Formation energy, elastic constant C11 and maximum zone-centre phonon frequency without LO shift across crystals of space group R3m

The table lists the formation energy, elastic constant C11 and maximum zone-centre phonon frequency without LO shift of 7 crystals of space group R3m, calculated with MACE-MPA-0 in MACE.

| crystal | formation energy (eV/atom) | C11 (GPa) | max. phonon at Γ, no LO shift (cm⁻¹) |
|---|---|---|---|
| Ta2Nb2VC5 | -0.5400 | 587.56 | 671 |
| MgZn2Cu2O5 | -1.3778 | 182.64 | 530 |
| ZrSi4C5 | -0.0934 | 318.89 | 812 |
| TaAlSiC | -0.1741 | 232.00 | 448 |
| GaIn4As5 | -0.2508 | 87.51 | 233 |
| ZrHf4C4O | -1.3794 | 495.15 | 661 |
| Ca2MgZn2O5 | -2.2619 | 134.49 | 571 |

Of all entries, ZrSi4C5 has the highest maximum zone-centre phonon frequency without LO shift (812 cm⁻¹) and GaIn4As5 the lowest maximum zone-centre phonon frequency without LO shift (233 cm⁻¹). In most cases, a crystal with a higher maximum zone-centre phonon frequency without LO shift also has a higher elastic constant C11. Not all crystals follow this. Ca2MgZn2O5 has a higher maximum zone-centre phonon frequency without LO shift than TaAlSiC (571 cm⁻¹ against 448 cm⁻¹) but a lower elastic constant C11 (134.49 GPa against 232.00 GPa). Of the crystals, 4 contain carbon. Their mean maximum zone-centre phonon frequency without LO shift is 648 cm⁻¹, against 445 cm⁻¹ for the others. Calculations of this kind do not show whether all of these crystals can be made, and some exist only on paper.